### Calculated minimum direct gaps of crystals that contain nitrogen

The minimum direct gaps of 11 crystals that contain nitrogen are shown below. They were computed with VASP 6.6.1 at the r2SCAN+SOC level. All structures were first relaxed with PBEsol. The values were then calculated on these structures. The mean atomic mass was not computed in the calculations. It is derived from the formula.

| crystal | minimum direct gap (eV) | mean atomic mass (u) |
|---|---|---|
| GaInN2 (R3m) | 0.56 | 53.1 |
| Hf5GeN8 (F-43m) | 1.18 | 76.9 |
| ScN (rock salt) | 1.22 | 29.5 |
| InN (rock salt) | 1.37 | 64.4 |
| BiCN2F (Cmcm) | 1.67 | 53.6 |
| ScCN2F (Cmcm) | 2.26 | 20.8 |
| GaN (wurtzite) | 2.33 | 41.9 |
| LaCN2F (Cmcm) | 3.06 | 39.6 |
| ScAlN2 (P3m1) | 3.71 | 25.0 |
| Si5GeN8 (F-43m) | 4.11 | 23.2 |
| AlN (rock salt) | 6.38 | 20.5 |

The minimum direct gap of AlN is 6.38 eV. This is the largest value in the table. The minimum direct gap of GaInN2 is the smallest, at 0.56 eV. Crystals with a larger minimum direct gap mostly have a lower mean atomic mass. Compare InN and GaInN2. The minimum direct gap is 1.37 eV for InN and 0.56 eV for GaInN2. The mean atomic mass is 64.4 u for InN and 53.1 u for GaInN2. So InN has the larger minimum direct gap but the higher mean atomic mass.